**Calculated distance to the site's neighbours, change in volume per atom and maximum gap near the Fermi level of arsenic-doped crystals**

The following table contains calculated distance to the site's neighbours, change in volume per atom and maximum gap near the Fermi level for 10 arsenic-doped crystals. The calculations were done with PBEsol in Quantum ESPRESSO 7.5.

| crystal | crystal structure | defect | mean distance to neighbours (Å) | change in volume (%) | max. gap near the Fermi level (eV) |
|---|---|---|---|---|---|
| BaLi2MgP2O8 | P-3 | As-doped, cell of 42 atoms | 1.72 | 1.5 | 4.870 |
| C | diamond | As-doped, +0.5% biaxial strain in the (111) plane, cell of 32 atoms | 1.80 | 3.0 | 3.489 |
| TiP2O7 | Pa-3 | As-doped, cell of 40 atoms | 1.70 | 0.5 | 2.851 |
| KBe2BO3F2 | R32 | As-doped, cell of 36 atoms | 1.98 | 9.2 | 2.787 |
| AlN | wurtzite | As-doped, cell of 36 atoms | 2.26 | 4.8 | 2.654 |
| Si3GeO8 | P-4 | As-doped, cell of 24 atoms | 2.33 | 5.2 | 1.732 |
| ZrSiC2 | R3m | As-doped, cell of 28 atoms | 2.46 | 3.6 | 1.199 |
| BaCd2P2 | P-3m1 | As-doped, cell of 30 atoms | 2.73 | 0.6 | 0.684 |
| Al2GaN3 | P3m1 | As-doped, cell of 24 atoms | 2.23 | 7.4 | 0.565 |
| CdSe | wurtzite | As-doped, cell of 36 atoms | 2.57 | -0.2 | 0.357 |

Looking at the distances to the site's neighbours and maximum gaps near the Fermi level together, a larger distance to the site's neighbours is mostly accompanied by a smaller maximum gap near the Fermi level. The tendency does not hold for As-doped Si3GeO8 and As-doped Al2GaN3. The distance to the site's neighbours of As-doped Si3GeO8 is larger (2.33 Å, against 2.23 Å for As-doped Al2GaN3). Its maximum gap near the Fermi level is larger (1.732 eV, against 0.565 eV).